Minimum direct gap and ionisation energy for a set of films that contain tellurium

The data set covers 12 films that contain tellurium. For each of them it gives the minimum direct gap and ionisation energy, calculated with PBEsol using GPAW. These calculations start from structures that had already been relaxed with PBE.

```
crystal            crystal structure    film  minimum direct gap (eV)  ionisation energy (eV)
Be2Cd2TeS3(11-20)               P3m1   3.9 Å                      2.9                   5.931
Mg3TeSeS(11-20)                 P3m1   6.4 Å                      2.3                   5.690
Zn3TeSeS(11-20)                 P3m1   6.1 Å                      1.9                   5.665
CdTe(11-20)                 wurtzite   4.7 Å                      2.2                   5.635
GaAuTe2(11-20)                   R3m   9.1 Å                      0.8                   5.121
Pb3TeSeS(11-20)                 P3m1   4.4 Å                      1.6                   4.898
CdSnTe3(11-20)                   R3m   8.8 Å                      0.9                   4.743
GeTe(11-20)                      R3m  16.9 Å                      0.7                   4.722
GeSn2Te2Se(11-20)               P3m1   8.7 Å                      0.8                   4.694
GeSnSb2Te5(010)                   Cm   6.2 Å                      0.7                   4.477
SnPbTeSe(11-20)                  R3m   6.7 Å                      0.8                   4.427
SrPbTe2(11-20)                  R-3m   7.1 Å                      0.5                   4.027
```

Of all entries, Be2Cd2TeS3(11-20) has the largest minimum direct gap (2.9 eV) and SrPbTe2(11-20) the smallest (0.5 eV). On the whole, minimum direct gap follows ionisation energy: where the ionisation energy is higher, the minimum direct gap tends to be larger. Not every pair follows this. GeTe(11-20) has a higher ionisation energy than SnPbTeSe(11-20), 4.722 eV against 4.427 eV, yet its minimum direct gap is smaller: 0.7 eV against 0.8 eV. The 4 crystals that contain sulfur have a mean minimum direct gap of 2.2 eV. For the others, the mean is 0.9 eV.